Using VASP with r2SCAN+D3(BJ), I calculated the formation energy, density of states near the Fermi level and shear modulus of 6 crystals that contain titanium, and these are the values.

<table>
<tr><th>crystal</th><th>formation energy (eV/atom)</th><th>DOS within 0.2 eV of the Fermi level (states/eV per atom)</th><th>shear modulus (GPa)</th></tr>
<tr><td>TiS2 (P6_3/mmc)</td><td>-1.41</td><td>0.2</td><td>23.28</td></tr>
<tr><td>TiTe2 (P6_3/mmc)</td><td>-0.72</td><td>0.4</td><td>17.48</td></tr>
<tr><td>TiSe2 (P6_3/mmc)</td><td>-1.17</td><td>0.3</td><td>20.46</td></tr>
<tr><td>TiSeS (P3m1)</td><td>-1.45</td><td>0.2</td><td>28.25</td></tr>
<tr><td>TiSe2 (CdI2 type)</td><td>-1.31</td><td>0.2</td><td>26.55</td></tr>
<tr><td>TiTe2 (CdI2 type)</td><td>-0.83</td><td>0.4</td><td>22.48</td></tr>
</table>

Most crystals with a higher formation energy have a lower shear modulus. TiSe2 (CdI2 type) and TiS2 go against this. TiSe2 (CdI2 type) has the higher formation energy of the two (-1.31 eV/atom against -1.41 eV/atom), but its shear modulus of 26.55 GPa is higher than the 23.28 GPa of TiS2. Split by whether they contain selenium, the crystals give mean shear moduli of 25.09 GPa (the 3 that do) and 21.08 GPa (the rest). The shear modulus ranges from 17.48 GPa for TiTe2 (P6_3/mmc) to 28.25 GPa for TiSeS.